**Crystals of space group P-43m: band gap and mean nearest-neighbour distance**

The numbers below are calculated, not measured. They give band gap and mean nearest-neighbour distance for 10 crystals of space group P-43m, from PBEsol+D3 runs in SIESTA 5.4.2. The mean atomic mass only depends on the formula. It isn't one of the calculated values.

| crystal | mean atomic mass (u) | band gap (eV) | mean nearest-neighbour distance (Å) |
|---|---|---|---|
| Cs3KNa4Se4 | 70 | 1.60 | 3.246 |
| Hg4TeSe3 | 146 | 0.00 | 2.661 |
| Cd4Se3S | 90 | 0.81 | 2.555 |
| Zn4TeSe3 | 78 | 1.23 | 2.469 |
| Ga4AsP3 | 56 | 1.24 | 2.372 |
| Al3BP4 | 27 | 1.02 | 2.164 |
| Zn4SO3 | 43 | 0.53 | 2.026 |
| GaAl3N4 | 26 | 3.31 | 1.898 |
| Ga3BN4 | 35 | 2.63 | 1.747 |
| GaB3N4 | 20 | 3.67 | 1.648 |

There is a rough trend. A larger mean nearest-neighbour distance mostly comes with a higher mean atomic mass. Compare Cs3KNa4Se4 with Cd4Se3S. Cs3KNa4Se4 has a larger mean nearest-neighbour distance (3.246 Å against 2.555 Å). Its mean atomic mass, though, is lower: 70 u against 90 u. Of all these crystals, Cs3KNa4Se4 has the largest mean nearest-neighbour distance and GaB3N4 the smallest. The values are 3.246 Å and 1.648 Å. With PBEsol+D3, band gaps usually come out smaller than the measured values.